## Fermi velocity and mean nearest-neighbour distance across a set of crystals with the antifluorite structure

Using SIESTA 5.4.2 with LDA, the Fermi velocity and mean nearest-neighbour distance were calculated for 17 crystals with the antifluorite structure, and the results are gathered in the table. Note on the columns: the mean atomic mass is derived from the formula, not from the calculations.

```
crystal  mean Fermi velocity (×10⁵ m/s)  mean nearest-neighbour distance (Å)  mean atomic mass (u)
Ru2P                               5.12                                 2.37                 77.70
Mg2Cu                             10.07                                 2.66                 37.39
Al2Ir                              8.63                                 2.52                 82.06
Al2Ru                              7.75                                 2.50                 51.68
Ga2Au                             11.54                                 2.62                112.14
Rh2P                               8.78                                 2.37                 78.93
In2Cd                             13.52                                 2.92                114.02
Mg2Pd                             10.60                                 2.68                 51.68
In2Pd                             11.97                                 2.73                112.02
Al2Pt                              9.99                                 2.54                 83.01
Ga2Pt                             10.61                                 2.55                111.51
Ti2Co                              2.85                                 2.45                 51.56
Ir2P                               9.68                                 2.39                138.47
In2Au                             11.79                                 2.80                142.20
Al2Cu                             11.48                                 2.46                 39.17
Zn2Si                             10.64                                 2.49                 52.95
Al2Co                              5.84                                 2.41                 37.63
```

The Fermi velocity spans from 2.85 ×10⁵ m/s for Ti2Co up to 13.52 ×10⁵ m/s for In2Cd. There is a general trend for the Fermi velocity to be higher where the mean nearest-neighbour distance is larger. Not every crystal follows this pattern. Compare Mg2Cu and Al2Cu, whose mean nearest-neighbour distance values are 2.66 Å and 2.46 Å, respectively. Although the mean nearest-neighbour distance of Mg2Cu is larger, its Fermi velocity (10.07 ×10⁵ m/s) is lower than that of Al2Cu (11.48 ×10⁵ m/s). Likewise, the mean nearest-neighbour distance of Ti2Co (2.45 Å) is larger than that of Rh2P (2.37 Å), even though the Fermi velocity of Ti2Co is lower: 2.85 ×10⁵ m/s against 8.78 ×10⁵ m/s. The mean nearest-neighbour distance of Ti2Co, 2.45 Å, is close to that of Al2Cu, 2.46 Å. Their Fermi velocity values, however, are clearly apart (2.85 ×10⁵ m/s for Ti2Co and 11.48 ×10⁵ m/s for Al2Cu).